# A comparison of maximum gap near the Fermi level and maximum atomic spin moment across point defects in crystals that contain zinc

This section turns to 11 point defects in crystals that contain zinc, whose maximum gap near the Fermi level and maximum atomic spin moment were computed with r2SCAN as implemented in the unnamed plane-wave code and are listed in the table that follows.

```
crystal	crystal structure	defect	max. gap near the Fermi level (eV)	max. spin moment of an atom (μB)
ZnS	zinc blende	6.25% Rh	1.15	1.73
ZnTe	zinc blende	Re-doped, cell of 32 atoms	0.64	0.60
Mg2ZnO3	P-3m1	16.7% N	1.79	0.52
Mg2ZnSe2S	Cmc2_1	As-doped, cell of 48 atoms	2.05	0.36
ZnO	wurtzite	Au-doped, cell of 36 atoms	0.68	0.28
Mg7ZnS8	Cmmm	Ag-doped, cell of 48 atoms	1.78	0.25
MgZnSiO4	Imma	Zn vacancy, cell of 27 atoms	3.45	0.20
Cu2ZnSnS4	Pmn2_1	Cl-doped, cell of 32 atoms	0.69	0.17
MgZnO2	R-3m	Zn vacancy, cell of 51 atoms	3.54	0.11
InGaZnO4	R3m	Mg-doped, cell of 28 atoms	2.20	0.10
KZnF3	cubic perovskite	F interstitial, cell of 36 atoms	4.91	0.08
```

The maximum gap near the Fermi level and the maximum atomic spin moment tend to run in opposite directions here: a larger maximum gap near the Fermi level usually goes together with a smaller maximum atomic spin moment. The comparison between As-doped Mg2ZnSe2S and Cl-doped Cu2ZnSnS4 does not fit this picture. The maximum gap near the Fermi level of As-doped Mg2ZnSe2S is 2.05 eV, larger than the 0.69 eV of Cl-doped Cu2ZnSnS4, but the maximum atomic spin moment of As-doped Mg2ZnSe2S is larger, at 0.36 μB compared with 0.17 μB. The largest maximum gap near the Fermi level in the table is found for the F interstitial in KZnF3, namely 4.91 eV, and the smallest for Re-doped ZnTe, namely 0.64 eV.